For 10 crystals that contain tantalum, the volume per atom and density were obtained from RPBE calculations carried out in VASP 6.6.1, and the results are compiled below. The values of the mean atomic mass are derived from the composition alone and are not results of the calculations.

\begin{tabular}{lrrrr}
\hline
crystal & structure & volume per atom (Å³) & density (g/cm³) & mean atomic mass (u) \\
\hline
Ta3Cu & I4/mmm & 17.3 & 14.5 & 152 \\
TaSbSe & P4/mmm & 25.2 & 8.4 & 127 \\
Ta2N & C2/m & 13.8 & 15.1 & 125 \\
Ta2N & P1 & 13.8 & 15.1 & 125 \\
Ta2H & C222 & 13.3 & 15.1 & 121 \\
TaP & I4\_1md & 16.1 & 10.9 & 106 \\
TaN & rock salt & 10.9 & 14.8 & 97 \\
TaN & WC type & 11.1 & 14.6 & 97 \\
KTaO3 & cubic perovskite & 13.4 & 6.7 & 54 \\
LiTaO3 & R3c & 11.1 & 7.0 & 47 \\
\hline
\end{tabular}

Among the crystals listed, TaSbSe exhibits the largest volume per atom, at 25.2 Å³, while TaN (rock salt) exhibits the smallest, at 10.9 Å³. Crystals with a higher mean atomic mass tend to show a larger volume per atom as well. An exception is provided by Ta2N (C2/m) and TaP: Ta2N (C2/m) has the higher mean atomic mass (125 u against 106 u), yet its volume per atom is smaller (13.8 Å³ against 16.1 Å³). Similar mean atomic masses are obtained for TaSbSe and Ta2N (P1) (127 u against 125 u), whereas their volumes per atom are clearly distinct (25.2 Å³ against 13.8 Å³).